**Volume per atom and elastic constant C44 of crystals of four elements**

Listed are 18 crystals of four elements. For each, volume per atom and elastic constant C44 were calculated with PBE, using VASP. With PBE, calculated volumes are typically a little too large and densities a little too small.

```
crystal               volume per atom (Å³)  C44 (GPa)
KLaZr2O6 (Fm-3m)                    14.435         68
CaSnSO2 (P4/mmm)                    17.054         34
SrLi4Te2Br2 (P4/mmm)                30.094          2
ZrHfGeO6 (P3m1)                     10.530        173
MgZnIn4O8 (F-43m)                   13.249         70
MgZn2Hg3S6 (P3m1)                   23.954         17
Mg2ZrGeO6 (R3)                      10.898         73
NbCr2MoN2 (P4mm)                    10.963        105
LuZnAlPd (F-43m)                    17.518         29
Cs2AlAgBr6 (Fm-3m)                  32.663         10
HfPtRuSi2 (I-4m2)                   15.629         67
CdPbTeSe (R3m)                      29.254         21
TiGe2SnO6 (R3m)                     13.359         27
Mg3Zn2CdTe6 (P3m1)                  33.098         12
LaScB2O6 (R-3)                      12.068         44
YScGaN3 (P3m1)                      11.989         69
La2LuYO6 (P3m1)                     14.883         61
Tl2SnAs2S6 (P-3)                    27.018          7
```

The largest value of elastic constant C44 belongs to ZrHfGeO6 (173 GPa), the smallest to SrLi4Te2Br2 (2 GPa). The data show a general tendency for elastic constant C44 to fall as volume per atom rises. KLaZr2O6 and LaScB2O6 do not follow this tendency. The volume per atom of KLaZr2O6 is larger (14.435 Å³ vs. 12.068 Å³), yet its elastic constant C44 is higher than that of LaScB2O6 (68 GPa vs. 44 GPa). The 3 crystals that contain zirconium have a mean elastic constant C44 of 105 GPa. For the others, the mean is 38 GPa.